### Calculated band gap on the k-point mesh and net spin moment per atom for crystals that contain oxygen

The table lists the band gap on the k-point mesh and net spin moment per atom of 9 crystals that contain oxygen, calculated with r2SCAN in VASP. The crystal structures had been relaxed with PBE+U before these calculations. Gaps under 0.1 eV are given as zero. The mean atomic mass was not calculated with the method above. It follows from the chemical formula.

```
crystal	mean atomic mass (u)	gap on the k-point mesh (eV)	net moment per atom (μB)
BaScFe2O5 (P4/nmm)	41.6	0.8	0.00
RbBaNiO3 (Cmce)	54.9	1.5	0.00
BeCo2O4 (spinel)	27.3	1.8	0.00
Sr4CrMo2O12 (P1)	41.4	0.7	0.10
Mn3ZnCr8O16 (C222)	32.2	2.1	0.18
Sr2YNi3O8 (P4/mmm)	40.6	0.0	0.21
Ca4MnFe8O17 (C2)	31.1	0.0	0.49
RbCr8O16 (P-1)	30.3	0.0	0.68
VMn2O5 (C2/c)	30.1	0.0	1.12
```

The net spin moment per atom and the band gap on the k-point mesh tend to move in opposite directions: a larger net spin moment per atom usually goes with a smaller band gap on the k-point mesh. Mn3ZnCr8O16 goes against this tendency: its net spin moment per atom is larger than that of BaScFe2O5 (0.18 μB against 0.00 μB), yet its band gap on the k-point mesh is larger (2.1 eV against 0.8 eV). Taking the 3 crystals that contain manganese separately, their mean net spin moment per atom is 0.60 μB, compared with 0.17 μB for the remaining crystals.